For 13 crystals that contain phosphorus we tabulate the estimated Vickers hardness, band gap and density. These are computed results, obtained with PBEsol using Quantum ESPRESSO.

```
crystal           estimated Vickers hardness (GPa)  band gap (eV)  density (g/cm³)
In3AsP2 (Imm2)                                 4.6          0.200             5.08
Al3InP4 (I-42m)                                6.4          1.562             3.09
Al2GaSb2P (Imm2)                               5.1          0.411             4.27
Al4As3P (P-43m)                                6.2          1.220             3.39
In3BP4 (P-43m)                                 6.2          0.451             4.71
Ga4As3P (P-43m)                                6.8          0.733             5.04
B2PN (P3m1)                                   29.1          0.000             3.18
Al2BAs2P (I-4m2)                               8.2          0.641             3.61
Al4As3P (Amm2)                                 6.2          1.170             3.39
AlGa2AsP2 (Cm)                                 7.1          1.353             3.99
Ga3Sb2P (Imm2)                                 5.6          0.145             5.29
Al2GaP2N (Imm2)                                8.4          0.766             3.31
Al3P2N (Cmc2_1)                                8.6          1.823             2.66
```

The estimated Vickers hardness ranges from 4.6 GPa for In3AsP2 up to 29.1 GPa for B2PN. The estimated Vickers hardness and the density tend to move in opposite directions: a higher estimated Vickers hardness mostly goes with a lower density. The trend does not hold for Ga4As3P and Al4As3P (P-43m). Although the estimated Vickers hardness of Ga4As3P is higher (6.8 GPa against 6.2 GPa), its density of 5.04 g/cm³ is higher than the 3.39 g/cm³ of Al4As3P (P-43m). The mean estimated Vickers hardness is 15.4 GPa among the 3 crystals that contain nitrogen and 6.2 GPa among those that do not.

Keep in mind that PBEsol usually underestimates band gaps compared with measurement.